The maximum shift of a host atom, density of states near the Fermi level and outward shift of the neighbours of 8 point defects in crystals that contain tellurium are given in the table. All of them were obtained from calculations with PBEsol in VASP 6.6.1.

| crystal | crystal structure | defect | max. shift of a host atom (Å) | DOS within 0.4 eV of the Fermi level (states/eV per atom) | mean outward shift of neighbours (Å) |
|---|---|---|---|---|---|
| NiTeSe | P3m1 | Se-on-Te antisite, cell of 27 atoms | 0.06 | 0.5 | -0.045 |
| ZrTe | WC type | Zr vacancy, cell of 35 atoms | 0.06 | 0.4 | -0.043 |
| GaInTe2 | R-3m | Ga vacancy, cell of 27 atoms | 0.11 | 0.4 | -0.027 |
| PdTeSe | P3m1 | Te vacancy, cell of 26 atoms | 0.09 | 0.5 | 0.001 |
| InAgTeS | R3m | In vacancy, cell of 27 atoms | 0.32 | 0.4 | 0.050 |
| Sn4Te3SeS4 | Cm | Te vacancy (site 2 of 3), cell of 23 atoms | 0.42 | 0.2 | 0.088 |
| PtTe | R-3m | Te-on-Pt antisite, cell of 28 atoms | 0.36 | 0.5 | 0.211 |
| PtTe2 | CdI2 type | Te-on-Pt antisite, cell of 27 atoms | 0.25 | 0.4 | 0.245 |

The Te-on-Pt antisite in PtTe2 has the largest outward shift of the neighbours in the table, at 0.245 Å. The smallest outward shift of the neighbours belongs to the Se-on-Te antisite in NiTeSe, at -0.045 Å. There is a tendency for a larger outward shift of the neighbours to go with a larger maximum shift of a host atom. It is a tendency, not a strict rule. The tendency does not hold for the Te-on-Pt antisite in PtTe2 and the Te vacancy in Sn4Te3SeS4. Although the Te-on-Pt antisite in PtTe2 has a larger outward shift of the neighbours (0.245 Å against 0.088 Å), its maximum shift of a host atom (0.25 Å) is smaller than that of the Te vacancy in Sn4Te3SeS4 (0.42 Å).